# Overview of Poisson's ratio and shear modulus for crystals that contain sodium

This page gives calculated Poisson's ratio and shear modulus for 16 crystals that contain sodium. The calculations were done in UPET at the PET-OMat-S level.

\begin{tabular}{lrrr}
\hline
crystal & structure & Poisson's ratio & shear modulus (GPa) \\
\hline
Na2Be3S4 & P-6m2 & 0.28 & 19 \\
NaCrTeS4 & P2/m & 0.26 & 19 \\
Na3I2Br & P-6m2 & 0.31 & 7 \\
KNa2N9 & C2/m & 0.33 & 8 \\
K3Na3Cu6As4 & Cm & 0.31 & 11 \\
Na2InTl & F-43m & 0.33 & 6 \\
Na4HgAs2 & R-3m & 0.27 & 12 \\
CsKNaAlH6 & F-43m & 0.23 & 17 \\
NaLi2LaSb2 & P-3m1 & 0.19 & 30 \\
Na3BSe2S & Cc & 0.23 & 9 \\
NaBr & rock salt & 0.27 & 12 \\
Na9Si4 & P6\_3/mmc & 0.29 & 10 \\
Na4HgSb2 & R-3m & 0.29 & 8 \\
Na2HfCoO4 & C2/m & 0.25 & 60 \\
NaAs & P2\_12\_12\_1 & 0.34 & 8 \\
Na3As & P6\_3/mmc & 0.25 & 12 \\
\hline
\end{tabular}

On the whole, the Poisson's ratio and the shear modulus move in opposite directions: a higher Poisson's ratio tends to come with a lower shear modulus. The trend breaks for Na2Be3S4 and Na3BSe2S. Na2Be3S4 has a Poisson's ratio of 0.28 and Na3BSe2S one of 0.23, yet the shear modulus is 19 GPa for Na2Be3S4 and 9 GPa for Na3BSe2S, so higher for Na2Be3S4. The Poisson's ratio ranges from 0.19 for NaLi2LaSb2 up to 0.34 for NaAs.